Here we collect formation energy, density, lattice parameter b and lattice parameter a of 7 crystals of space group C222 that contain iridium, each value calculated with PBEsol using VASP.

| crystal | formation energy (eV/atom) | density (g/cm³) | b (Å) | a (Å) |
|---|---|---|---|---|
| Al8NiRhIr2 | −0.5940 | 6.85 | 8.322 | 5.35 |
| Al8CoNiIr2 | −0.5342 | 6.67 | 8.295 | 5.20 |
| NiCu2Ir2Ru3 | 0.1668 | 14.17 | 7.561 | 5.20 |
| Al8NiAgIr2 | −0.4259 | 6.86 | 8.461 | 5.19 |
| Al8CuPtIr2 | −0.5329 | 7.66 | 8.439 | 5.23 |
| Al8NiCuIr2 | −0.4950 | 6.71 | 8.426 | 5.03 |
| HfVIr2O8 | −1.7728 | 8.45 | 9.667 | 5.49 |

HfVIr2O8 has the largest lattice parameter a in the table, at 5.49 Å, and Al8NiCuIr2 the smallest, at 5.03 Å. The formation energy and the lattice parameter a tend to move in opposite directions: a higher formation energy usually comes with a smaller lattice parameter a.

Compare NiCu2Ir2Ru3 with Al8NiCuIr2: the formation energy of NiCu2Ir2Ru3 is higher (0.1668 eV/atom against −0.4950 eV/atom), and still its lattice parameter a is larger, at 5.20 Å against 5.03 Å. We split the table: 3 crystals contain copper and average 5.15 Å for the lattice parameter a, the remaining ones 5.31 Å.